Electron affinity, minimum direct gap and ionisation energy for a set of films that contain germanium

For 6 films that contain germanium, we calculated electron affinity, minimum direct gap and ionisation energy with SCAN, using VASP. The results are given in the following table. The geometries were taken from an earlier relaxation with r2SCAN.

| crystal | crystal structure | film | electron affinity (eV) | minimum direct gap (eV) | ionisation energy (eV) |
|---|---|---|---|---|---|
| GeO2(0001) | P3_221 | 7.6 Å | 5.3 | 3.344 | 8.614 |
| SiGeO4(001) | P2_1/c | 9.4 Å | 4.2 | 3.281 | 7.510 |
| GeSiC2(100) | P-4m2 | 11.0 Å, H-capped | 2.6 | 2.299 | 4.835 |
| MgGeO2(001) | Pnma | 10.1 Å | 3.6 | 2.230 | 5.621 |
| HfGeO4(10-10) | P6_3mc | 5.2 Å | 4.4 | 1.488 | 5.923 |
| Ge2SiN4(010) | P2_1/m | 4.5 Å | 5.5 | 0.763 | 6.216 |

At the upper end of the electron affinity column stands Ge2SiN4(010) with 5.5 eV. At the lower end stands GeSiC2(100) with 2.6 eV. There is a general tendency for the electron affinity to be larger in crystals whose ionisation energy is higher. Against this trend, GeO2(0001) has a higher ionisation energy than Ge2SiN4(010) (8.614 eV versus 6.216 eV), and still the electron affinity of GeO2(0001) is smaller: 5.3 eV against 5.5 eV.